We report the substitution energy and maximum atomic spin moment of 12 iron-doped crystals. The values were obtained from PBEsol calculations in Quantum ESPRESSO.

```
crystal  crystal structure                                                                defect  substitution energy (eV)  max. spin moment of an atom (μB)
TiVCN                  R3m                                            Fe-doped, cell of 28 atoms                       3.8                              1.94
MoS2                     –                                     Fe-doped, sheet, cell of 36 atoms                       3.2                              1.18
CrO2              P4_2/mnm                                            Fe-doped, cell of 24 atoms                       2.4                              1.68
NaMnCl3                R-3                                            Fe-doped, cell of 30 atoms                       1.3                              4.32
MnAuSb        half-Heusler                                            Fe-doped, cell of 24 atoms                       0.9                              4.17
Ta3Ru               P4/mmm                                            Fe-doped, cell of 32 atoms                       0.9                              0.86
NaAlSi              P4/nmm  Fe-doped, +0.75% biaxial strain in the (001) plane, cell of 24 atoms                       0.6                              2.10
TiAlRu2            Heusler                                            Fe-doped, cell of 32 atoms                       0.6                              1.70
Al2Cu         antifluorite                                            Fe-doped, cell of 24 atoms                       0.4                              0.96
MnCoTe        half-Heusler                                            Fe-doped, cell of 24 atoms                       0.3                              3.34
Rh                     fcc                                            Fe-doped, cell of 27 atoms                      -0.1                              2.72
Ni                     fcc                                            Fe-doped, cell of 27 atoms                      -0.4                              2.77
```

The data give no clear sign that the substitution energy depends on the maximum atomic spin moment. Across the table, the substitution energy spans from -0.4 eV for Fe-doped Ni up to 3.8 eV for Fe-doped TiVCN. A similar maximum atomic spin moment does not guarantee a similar substitution energy. Fe-doped CrO2 and Fe-doped TiAlRu2 have a maximum atomic spin moment of 1.68 μB and 1.70 μB but a substitution energy of 2.4 eV and 0.6 eV. We consider neutral defects only. Their energies are computed for atoms exchanged with the pure elements.